Worked example: density of states near the Fermi level and mean nearest-neighbour distance of crystals of space group P6/mmm

The density of states near the Fermi level and mean nearest-neighbour distance of 7 crystals of space group P6/mmm appear in the table that follows. They come from calculations with PBEsol, carried out in VASP.

| crystal | DOS within 0.2 eV of the Fermi level (states/eV per atom) | mean nearest-neighbour distance (Å) |
|---|---|---|
| LuAl5 | 0.553 | 2.762 |
| ScZn5 | 0.367 | 2.598 |
| HfP2 | 0.636 | 2.524 |
| ZrBe5 | 0.253 | 2.240 |
| TaW2B6 | 0.446 | 1.969 |
| KC8 | 0.224 | 1.604 |
| LiC6 | 0.158 | 1.562 |

The largest mean nearest-neighbour distance in the table belongs to LuAl5, at 2.762 Å, and the smallest to LiC6, at 1.562 Å. As a general tendency, where the mean nearest-neighbour distance is larger, the density of states near the Fermi level is higher too. Compare LuAl5 with HfP2: LuAl5 has the larger mean nearest-neighbour distance, 2.762 Å as against 2.524 Å, and yet its density of states near the Fermi level (0.553 states/eV per atom) is lower than that of HfP2 (0.636 states/eV per atom).